Calculated values of outward shift of the neighbours and density of states near the Fermi level for point defects in crystals that contain aluminium

Using VASP 6.6.1 with r2SCAN, I obtained the outward shift of the neighbours and density of states near the Fermi level of 13 point defects in crystals that contain aluminium, listed in the table below.

| crystal | crystal structure | defect | mean outward shift of neighbours (Å) | DOS within 0.4 eV of the Fermi level (states/eV per atom) |
|---|---|---|---|---|
| Al4CuPt | I422 | Al-on-Cu antisite, cell of 24 atoms | 0.069 | 0.34 |
| Ti4Nb3Al9 | P4/mmm | Ti-on-Al antisite (next to 8 Al and 4 Ti), cell of 32 atoms | 0.023 | 0.59 |
| LuAl2 | cubic Laves | Lu vacancy, cell of 23 atoms | 0.011 | 0.40 |
| NaAlSi | P4/nmm | Al vacancy, cell of 23 atoms | 0.011 | 0.21 |
| Al5Mo | P6_322 | Mo vacancy, cell of 47 atoms | 0.006 | 0.22 |
| La3Al11 | Immm | Al vacancy (12-fold site), cell of 27 atoms | 0.003 | 0.32 |
| Li2AlAg | F-43m | Ag-on-Li antisite (next to 4 Al and 4 Li), cell of 32 atoms | -0.017 | 0.31 |
| TiAl6W | Cmmm | Al vacancy (site 3 of 3), cell of 31 atoms | -0.019 | 0.34 |
| SrAl4 | I4/mmm | Sr vacancy, cell of 44 atoms | -0.032 | 0.26 |
| NbAl6W | Cmmm | Al vacancy (site 3 of 3), cell of 31 atoms | -0.035 | 0.13 |
| Al3Ni | Pmmm | Al vacancy (next to 10 Al and 2 Ni), cell of 31 atoms | -0.044 | 0.37 |
| Al4RhRu3 | Im-3m | Al vacancy, cell of 31 atoms | -0.052 | 0.69 |
| Al3NiRh2 | P-3m1 | Rh vacancy, cell of 35 atoms | -0.083 | 0.45 |

The lowest density of states near the Fermi level in this set is that of the Al vacancy in NbAl6W (0.13 states/eV per atom), and the highest is that of the Al vacancy in Al4RhRu3 (0.69 states/eV per atom). The densities of states near the Fermi level show no clear dependence on the outward shifts of the neighbours in this table.